Crystals of space group P6_3mc that contain sulfur compared by volume per atom, density and band gap

Each row of the table belongs to one of 7 crystals of space group P6_3mc that contain sulfur and gives volume per atom, density and band gap, calculated with PBEsol in VASP.

| crystal | volume per atom (Å³) | density (g/cm³) | band gap (eV) |
|---|---|---|---|
| BeHgS2 | 19.220 | 5.912 | 0.76 |
| CdZnS2 | 21.927 | 4.580 | 1.28 |
| ZrMoCS | 13.699 | 7.008 | 0.00 |
| AgCSN | 21.618 | 3.187 | 2.15 |
| Cd4HgS5 | 24.965 | 5.391 | 0.57 |
| CuCSN | 16.646 | 3.033 | 1.89 |
| AuCSN | 20.594 | 5.141 | 0.98 |

In most cases, the band gap is smaller where the density is higher. Against the trend, the band gap of BeHgS2 (0.76 eV) is larger than that of Cd4HgS5 (0.57 eV), even though the density of BeHgS2 is higher, 5.912 g/cm³ against 5.391 g/cm³. On average, the band gap is 1.67 eV for the 3 crystals that contain nitrogen and 0.65 eV for the others. Of the crystals in the table, AgCSN has the largest band gap, 2.15 eV, and ZrMoCS the smallest band gap, 0.00 eV. Replacing one element by the next heavier member of its group, as in CuCSN 1.89 eV, AgCSN 2.15 eV, AuCSN 0.98 eV, does not move the band gap steadily one way.